For 12 indium-doped crystals, the distance to the site's neighbours and change in volume per atom were calculated with PET-OMAD-S, using UPET 0.3.1, and are given in the following table.

| crystal | crystal structure | defect | mean distance to neighbours (Å) | change in volume (%) |
|---|---|---|---|---|
| Ag5Pb2O6 | P-31m | In-doped, cell of 26 atoms | 2.186 | -2.18 |
| Pb2SeS | R-3m | In-doped, cell of 28 atoms | 2.809 | -1.32 |
| Mg2Si | antifluorite | In-doped, cell of 24 atoms | 2.749 | 0.53 |
| MgZn2 | P6_3/mmc | In-doped, cell of 36 atoms | 3.072 | 0.82 |
| ZrAg | P4/nmm | In-doped, cell of 32 atoms | 3.127 | 0.86 |
| Si3Ge | R3m | In-doped, +1.5% biaxial strain in the (0001) plane, cell of 28 atoms | 2.567 | 0.94 |
| Zn2Al5 | C2/m | In-doped, +1.5% biaxial strain in the (001) plane, cell of 35 atoms | 2.940 | 1.08 |
| Ga3As2P | P6_3mc | In-doped, cell of 36 atoms | 2.582 | 1.30 |
| Si5Ge9 | R3m | In-doped, cell of 42 atoms | 2.567 | 1.37 |
| Ge | P4_32_12 | In-doped, cell of 24 atoms | 2.655 | 1.48 |
| ZnTe | zinc blende | In-doped, cell of 32 atoms | 2.796 | 1.61 |
| Al4CuPt | I422 | In-doped, cell of 24 atoms | 3.044 | 1.77 |

With respect to the distance to the site's neighbours, the extremes are In-doped ZrAg at 3.127 Å and In-doped Ag5Pb2O6 at 2.186 Å. For the crystals in the table, the distance to the site's neighbours does not follow the change in volume per atom in any evident way. Of the crystals listed, 3 contain zinc. Their mean distance to the site's neighbours is 2.936 Å, while that of the others is 2.698 Å.